This table gives calculated values of the formation energies for 16 crystals of space group I4mm. The calculations were carried out with PBE+D3(BJ) in CP2K. The mean atomic mass is not a result of the calculations. It follows directly from the chemical formula.

| crystal | formation energy (eV/atom) | mean atomic mass (u) |
|---|---|---|
| CaCuSnO4 | -1.54 | 41 |
| SrCuSnO4 | -1.47 | 48 |
| KNa2AuO2 | -1.12 | 52 |
| ZnSnO2 | -1.24 | 54 |
| Na4MgTe2BrCl | -1.23 | 54 |
| BaCuSnO4 | -1.38 | 55 |
| ZnSn3O4 | -1.18 | 61 |
| CdSnO2 | -1.13 | 66 |
| SnP | -0.06 | 75 |
| Sr4Sn2BiSbP4 | -0.75 | 87 |
| SnPbSeO2 | -0.87 | 87 |
| SnPbTeO2 | -0.87 | 97 |
| InCuSn | 0.14 | 99 |
| InAgSn | 0.04 | 114 |
| BaBiSe2Br | -1.10 | 117 |
| InAuSn | -0.05 | 144 |

The formation energy ranges from -1.54 eV/atom for CaCuSnO4 to 0.14 eV/atom for InCuSn. Crystals with a higher formation energy tend to have a higher mean atomic mass as well, although the relation is not strict. Not every pair follows this rule. With -0.06 eV/atom against -1.10 eV/atom, SnP has a higher formation energy than BaBiSe2Br, but its mean atomic mass is lower: 75 u compared with 117 u. The same kind of departure appears when KNa2AuO2 is compared with BaCuSnO4. At -1.12 eV/atom, the formation energy of KNa2AuO2 is higher than that of BaCuSnO4, which is -1.38 eV/atom, but the mean atomic mass of KNa2AuO2, at 52 u, is lower than the value of 55 u for BaCuSnO4. In the series CaCuSnO4 -1.54 eV/atom, SrCuSnO4 -1.47 eV/atom, BaCuSnO4 -1.38 eV/atom, only one element changes, moving down a group of the periodic table, and the formation energy rises at each step. The 3 crystals that contain indium have a mean formation energy of 0.04 eV/atom, compared with -1.07 eV/atom for the others. Little separates KNa2AuO2 and BaBiSe2Br in formation energy (-1.12 eV/atom and -1.10 eV/atom), but their mean atomic mass clearly differs, at 52 u and 117 u respectively.